Summary of density and band gap for crystals that contain germanium

For 6 crystals that contain germanium we calculated the density and band gap with r2SCAN+rVV10 in VASP. The values are set out in the following table.

```
crystal      structure  density (g/cm³)  band gap (eV)
GeSn2Se3S3          Cm              5.0          0.789
Y2Ge2O5          P-3m1              5.1          0.624
Ge7SnSe8            Cm              5.4          1.009
Ge2SnSb2Se6        R3m              5.7          0.000
Zr2Ge2SnC         P3m1              5.9          0.000
GeTe2        CdI2 type              6.7          0.000
```

The data suggest that the density is generally lower for crystals with a larger band gap. Ge7SnSe8 and GeSn2Se3S3 are an exception: the band gap of Ge7SnSe8 is larger (1.009 eV against 0.789 eV), but its density of 5.4 g/cm³ is higher than that of GeSn2Se3S3 (5.0 g/cm³). Splitting the table, the 3 crystals that contain selenium give a mean band gap of 0.599 eV and the others 0.208 eV.